### How crystals of space group P2_1/m that contain silicon differ in Young's modulus and density

Collected below are 20 crystals of space group P2_1/m that contain silicon and their Young's modulus and density, each value the result of a PET-OMat-S calculation in UPET.

```
crystal     Young's modulus (GPa)  density (g/cm³)
Ir2SiGe                     199.6            13.15
PtIrSiGe                    209.3            12.91
NiPtSiGe                    150.8            10.04
PdPtSi2                     170.7             9.76
Ru2SiGe                     229.1             8.77
Ti2Ni2PtSi                  129.0             8.60
ZrHfSiGe                    182.1             8.51
ZrTaSi2                     248.3             8.29
HfTiCo2Si2                  238.9             8.05
ZrHfSi2                     220.9             7.76
NiMoSiGe                    165.2             7.32
MoSiGe                      259.6             7.17
CoNiSiGe                    169.0             7.13
TiCo2MoSi2                  281.2             6.88
CoPdSi2                     179.2             6.86
ZrNbSi2                     241.2             6.02
TiPdSi2                     112.9             5.76
Si2PbN4                     158.3             5.72
TiVSi4                      213.0             4.26
Si3P2N2                     156.6             2.78
```

TiCo2MoSi2 tops the list for Young's modulus with 281.2 GPa, while TiPdSi2 comes last with 112.9 GPa. Whatever connection there may be between Young's modulus and density, it does not show up in these numbers. With a Young's modulus of 209.3 GPa against 213.0 GPa, PtIrSiGe and TiVSi4 are close in that respect. Their densities are not, at 12.91 g/cm³ and 4.26 g/cm³. Among the 4 crystals that contain nickel, the mean Young's modulus is 153.5 GPa. For all the others it is 206.3 GPa.